This entry collects maximum atomic spin moment and density of states near the Fermi level for 10 films that contain iron. The values come from vdW-DF-cx calculations carried out in SIESTA 5.4.2. Before these calculations, the structures had been relaxed using PBEsol.

| crystal | crystal structure | film | max. spin moment of an atom (μB) | DOS within 0.2 eV of the Fermi level (states/eV per atom) |
|---|---|---|---|---|
| FePt3(111) | Cu3Au type | 4.5 Å | 3.24 | 1.197 |
| FeNi(100) | P4/nmm | 3.7 Å | 2.89 | 1.282 |
| Fe5CoNi2(010) | Cmm2 | 3.8 Å | 2.89 | 1.169 |
| FeNiB(010) | Ima2 | 5.0 Å | 2.79 | 0.879 |
| FeCo2(001) | Cmcm | 4.1 Å | 2.71 | 1.168 |
| FeCo3(001) | – | 8 Å, Fe at the surface | 2.71 | 1.104 |
| Al2FeIr(110) | Heusler | 8.3 Å | 2.14 | 0.900 |
| MnAlFe2(110) | Heusler | 7.9 Å | 1.98 | 1.337 |
| Fe2TeSe(100) | Pmmn | 7.8 Å | 1.41 | 1.230 |
| Nb5Mn3Fe2(010) | – | 11 Å, Fe at the surface | 1.39 | 1.029 |

The maximum atomic spin moment ranges from 1.39 μB for Nb5Mn3Fe2(010) to 3.24 μB for FePt3(111). No clear trend links the density of states near the Fermi level to the maximum atomic spin moment among these crystals.